### Results: distance to the site's neighbours and change in volume per atom for point defects in crystals that contain germanium

I ran PBE calculations in VASP for 12 point defects in crystals that contain germanium and collected their distance to the site's neighbours and change in volume per atom in the table below.

```
crystal,crystal structure,defect,mean distance to neighbours (Å),change in volume (%)
Ni3PtSi2Ge2,P4mm,"12.5% Al, −1% biaxial strain in the (001) plane",2.6305,0.32
Si5Ge2,Imma,25% C,2.0940,-8.31
Si3GeSnC3,Pm,16.7% B,2.0133,1.80
Ti4Si3Ge,P2/m,"16.7% Al, −1% biaxial strain in the (001) plane",2.7897,1.10
SiGeSnN4,Imma,"Al-doped, cell of 28 atoms",2.0219,-0.35
GeSb4Te4,P-3m1,"Bi-doped, cell of 36 atoms",3.1648,0.54
Si3Ge,P3m1,"Mg-doped, cell of 36 atoms",2.5766,1.62
Si13Ge3,R3m,"As-doped, cell of 32 atoms",2.4670,-0.15
SiGe,R3m,"B-doped, cell of 32 atoms",2.1283,-2.82
SiGe5N8,R-3m,"C-doped, cell of 28 atoms",1.9785,0.96
GeC7,P-43m,"Sn-doped, cell of 64 atoms",1.9344,1.56
Ge3N4,P31c,"S-doped, cell of 28 atoms",2.2540,6.29
```

The change in volume per atom ranges from -8.31 % for Si5Ge2 with 25% C to 6.29 % for S-doped Ge3N4. In this set, knowing the change in volume per atom of a crystal tells me little about its distance to the site's neighbours.